## Density of states near the Fermi level and maximum shift of a host atom of point defects in crystals that contain ruthenium from calculation

Using Quantum ESPRESSO with PBE, the density of states near the Fermi level and maximum shift of a host atom were calculated for 15 point defects in crystals that contain ruthenium, and the table below presents them side by side.

| crystal | crystal structure | defect | DOS within 0.4 eV of the Fermi level (states/eV per atom) | max. shift of a host atom (Å) |
|---|---|---|---|---|
| NiRuGe4 | R-3m | Ni vacancy, cell of 23 atoms | 0.533 | 0.102 |
| SrHfRu2Si2 | P4mm | Hf vacancy, cell of 23 atoms | 0.597 | 0.121 |
| TiRu | CsCl type | Ru-on-Ti antisite, cell of 32 atoms | 0.460 | 0.064 |
| RuMo | WC type | Ru-on-Mo antisite, cell of 36 atoms | 0.943 | 0.022 |
| RhRu | R-3m | O interstitial, cell of 33 atoms | 1.160 | 0.189 |
| Ru | fcc | O interstitial, cell of 28 atoms | 1.022 | 0.147 |
| ScRuP | P-62m | P vacancy (next to 3 Ru and 6 Sc), cell of 26 atoms | 0.501 | 0.192 |
| Pt4Ru | I4/mmm | Pt-on-Ru antisite, cell of 25 atoms | 1.355 | 0.051 |
| AlAgRhRu | F-43m | Al-on-Ru antisite, cell of 32 atoms | 0.970 | 0.153 |
| Ir3RuO8 | Cmmm | Ir vacancy (site 2 of 2), cell of 23 atoms | 0.551 | 0.198 |
| Al4CuRu | R-3m | Cu vacancy, cell of 23 atoms | 0.402 | 0.018 |
| LiRuSn4 | I4/mcm | Li-on-Ru antisite, cell of 24 atoms | 0.354 | 0.082 |
| RuO2 | P4_2/mnm | C interstitial, cell of 25 atoms | 0.527 | 0.422 |
| ZrRu | CsCl type | Ru-on-Zr antisite, cell of 32 atoms | 0.511 | 0.118 |
| NbRu3 | Cu3Au type | H interstitial, cell of 33 atoms | 1.058 | 0.035 |

The density of states near the Fermi level does not appear to follow the maximum shift of a host atom in any clear way for these crystals. Of all the crystals in the table, the Pt-on-Ru antisite in Pt4Ru has the highest density of states near the Fermi level, at 1.355 states/eV per atom, whereas the Li-on-Ru antisite in LiRuSn4 has the lowest density of states near the Fermi level, at 0.354 states/eV per atom.